This section reports the Fermi velocities of 16 crystals of space group F-43m. The values were computed at the LDA (VWN) level using FLEUR MaX-R8.1. Before these calculations, all structures were relaxed with PBEsol. The column of mean atomic masses is derived from the formula, not from the calculations.

| crystal | mean Fermi velocity (×10⁵ m/s) | mean atomic mass (u) |
|---|---|---|
| YScGaAu | 3.3 | 100.14 |
| InNiCuSn | 7.2 | 88.94 |
| LuScGaAu | 3.7 | 121.65 |
| ZnCd2Ge | 9.5 | 90.71 |
| ScHfGaAu | 2.0 | 122.53 |
| MgCdAuSn | 10.2 | 113.10 |
| LiMgAuSn | 8.3 | 86.73 |
| CoCuAgSn | 4.5 | 87.26 |
| LiBeCuIr | 8.6 | 67.93 |
| CoNi2Ru | 1.4 | 69.35 |
| ScZrGaAu | 1.9 | 100.72 |
| ZnAg2Ge | 8.4 | 88.44 |
| Li2AlRh | 7.8 | 35.94 |
| NiCuAuSn | 7.0 | 109.48 |
| MnCoRuSi | 1.8 | 60.76 |
| CuAgAuSn | 10.8 | 121.77 |

Knowing the Fermi velocity of a crystal in this table says little about its mean atomic mass. A mean Fermi velocity of 2.7 ×10⁵ m/s is found for the 4 crystals that contain gallium. The rest of the table gives a mean of 7.1 ×10⁵ m/s. The Fermi velocity ranges from 1.4 ×10⁵ m/s for CoNi2Ru to 10.8 ×10⁵ m/s for CuAgAuSn.